Density, minimum direct gap and mean nearest-neighbour distance, calculated for crystals that contain gold

This brief covers 7 crystals that contain gold. Their density, minimum direct gap and mean nearest-neighbour distance were calculated with AM05, run in VASP. Unlike the other columns, the mean atomic mass comes from the formula alone.

| crystal | structure | density (g/cm³) | minimum direct gap (eV) | mean atomic mass (u) | mean nearest-neighbour distance (Å) |
|---|---|---|---|---|---|
| LaAuO2 | Pnnm | 9.1 | 2.20 | 92 | 2.1084 |
| Cs2CuAuO2 | C2/m | 5.4 | 1.39 | 93 | 2.2543 |
| Au2S | Pn-3m | 9.8 | 2.06 | 142 | 2.2721 |
| AlGaAu2S4 | I-4 | 6.2 | 0.38 | 77 | 2.3280 |
| ScAuSi | half-Heusler | 7.9 | 1.62 | 90 | 2.6468 |
| ScAuGe | half-Heusler | 8.8 | 0.91 | 105 | 2.6829 |
| ScAuSn | half-Heusler | 9.1 | 1.40 | 120 | 2.7790 |

Of all the entries, LaAuO2 has the largest minimum direct gap, at 2.20 eV. The smallest minimum direct gap, 0.38 eV, is found for AlGaAu2S4. On the whole, the density rises with the minimum direct gap. LaAuO2 and Au2S run against this: LaAuO2 has the larger minimum direct gap (2.20 eV against 2.06 eV), yet its density is lower, 9.1 g/cm³ against 9.8 g/cm³.